### Table of density, minimum direct gap and volume per atom for crystals of space group Fm-3m

Listed below are 11 crystals of space group Fm-3m with their density, minimum direct gap and volume per atom. All values were computed with PBE+D3 using CP2K 2026.2.

\begin{tabular}{lrrr}
\hline
crystal & density (g/cm³) & minimum direct gap (eV) & volume per atom (Å³) \\
\hline
K2NaAlF6 & 2.87 & 6.896 & 14.019 \\
K2LuAgCl6 & 3.31 & 3.919 & 28.817 \\
Li3Sb & 3.56 & 2.632 & 16.649 \\
Ba2SbPO6 & 6.35 & 2.261 & 13.684 \\
Rb2SnCl6 & 3.03 & 2.171 & 30.594 \\
Cs2AgSbBr6 & 4.46 & 1.944 & 36.271 \\
Cs2LiInBr6 & 4.25 & 1.413 & 33.836 \\
Li3Bi & 5.27 & 1.341 & 18.098 \\
Rb2SnBr6 & 4.00 & 0.945 & 35.486 \\
K3Bi & 3.33 & 0.270 & 40.638 \\
Cs2InAgBr6 & 4.63 & 0.219 & 34.712 \\
\hline
\end{tabular}

Crystals with a larger minimum direct gap tend to have a smaller volume per atom. The trend does not hold for K2LuAgCl6 relative to Ba2SbPO6: minimum direct gap 3.919 eV against 2.261 eV, volume per atom 28.817 Å³ against 13.684 Å³. The crystal with the larger minimum direct gap thus has the larger volume per atom. The volume per atom ranges from 13.684 Å³ for Ba2SbPO6 to 40.638 Å³ for K3Bi.